Maximum gap near the Fermi level and substitution energy of point defects in crystals that contain sulfur

For 15 point defects in crystals that contain sulfur, the table gives the maximum gap near the Fermi level and substitution energy as calculated with PBE+D3(BJ) in VASP 6.6.1.

| crystal | crystal structure | defect | max. gap near the Fermi level (eV) | substitution energy (eV) |
|---|---|---|---|---|
| Mo4TeSeS6 | P3m1 | Cl-doped, cell of 36 atoms | 0.337 | 1.23 |
| W2Mo2Se7S | Cm | P-doped, cell of 24 atoms | 0.457 | 1.18 |
| WMoSeS3 | Pm | P-doped, cell of 24 atoms | 0.462 | 1.27 |
| MoS2 | P6_3/mmc | As-doped, cell of 24 atoms | 0.510 | 1.96 |
| Ga4Se3S | P3m1 | P-doped, cell of 32 atoms | 0.529 | 1.51 |
| WSeS | P3m1 | Bi-doped, cell of 36 atoms | 0.535 | 2.42 |
| W4SeS7 | P3m1 | P-doped, cell of 48 atoms | 0.573 | 1.22 |
| WMoS4 | P-6m2 | Cl-doped, cell of 24 atoms | 0.604 | 1.59 |
| W3MoS8 | Pmm2 | As-doped, cell of 24 atoms | 0.646 | 2.11 |
| ZrHf2Se4S2 | Cm | N-doped, cell of 27 atoms | 0.647 | 0.75 |
| ZrHfSeS3 | Pm | Cl-doped, cell of 24 atoms | 0.735 | -0.27 |
| SnSeS | P3m1 | Br-doped, cell of 27 atoms | 0.766 | -0.19 |
| SbSI | Pnma | Te-doped, cell of 24 atoms | 1.019 | 1.76 |
| Ga2CS | R3m | Sb-doped, cell of 28 atoms | 1.097 | 3.06 |
| SnS2 | CdI2 type | Cl-doped, +1.6% biaxial strain in the (0001) plane, cell of 27 atoms | 1.125 | -0.27 |

Sorting by substitution energy does not bring the maximum gap near the Fermi level values into any clear order. Averaging the maximum gap near the Fermi level gives 0.503 eV over the 6 crystals that contain molybdenum and 0.781 eV over the others. For maximum gap near the Fermi level, the values run between 0.337 eV for Cl-doped Mo4TeSeS6 and 1.125 eV for Cl-doped SnS2.